# Computed ionisation energy, electron affinity and band gap of films that contain gallium

For 10 films that contain gallium, the table gives the ionisation energy, electron affinity and band gap that CP2K 2026.2 yields at the rev-vdW-DF2 level. A relaxation with PBE precedes these calculations and fixes the structures.

| crystal | crystal structure | film | ionisation energy (eV) | electron affinity (eV) | band gap (eV) |
|---|---|---|---|---|---|
| CaGa2As2(11-20) | R-3m | 8.1 Å | 3.890 | 3.73 | 0.2 |
| GaP(10-10) | wurtzite | 10.1 Å | 5.328 | 3.92 | 1.4 |
| Ga4InAs2P3(11-20) | R3m | 8.0 Å | 5.183 | 3.99 | 1.2 |
| Ga5AsP4(010) | Cm | 7.9 Å | 5.320 | 4.11 | 1.2 |
| Al2Ga2Sb3As(11-20) | R3m | 10.8 Å | 4.776 | 4.15 | 0.6 |
| GaSb(110) | zinc blende | 8.8 Å | 4.637 | 4.18 | 0.5 |
| Al2GaSbAs2(11-20) | P3m1 | 8.4 Å | 5.157 | 4.19 | 1.0 |
| GaCuSe2(110) | I-42d | 6.0 Å | 5.377 | 4.55 | 0.8 |
| AgGaS2(110) | I-42d | 8.2 Å | 6.146 | 4.62 | 1.5 |
| Ga2InN3(010) | Imm2 | 10.0 Å | 6.080 | 5.28 | 0.8 |

The ionisation energy reaches its maximum for AgGaS2(110) (6.146 eV) and its minimum for CaGa2As2(11-20) (3.890 eV). Where the band gap is larger, the ionisation energy is usually higher too. One exception involves Ga4InAs2P3(11-20) and GaCuSe2(110). The band gap of Ga4InAs2P3(11-20) is larger (1.2 eV against 0.8 eV), but its ionisation energy is lower (5.183 eV against 5.377 eV). A similar exception appears for Ga5AsP4(010) and Ga2InN3(010): the band gap of Ga5AsP4(010) is larger than that of Ga2InN3(010) (1.2 eV against 0.8 eV), but the ionisation energy of Ga5AsP4(010) is lower (5.320 eV against 6.080 eV). For the 5 crystals that contain arsenic, the mean ionisation energy is 4.865 eV, while the remaining crystals average 5.514 eV.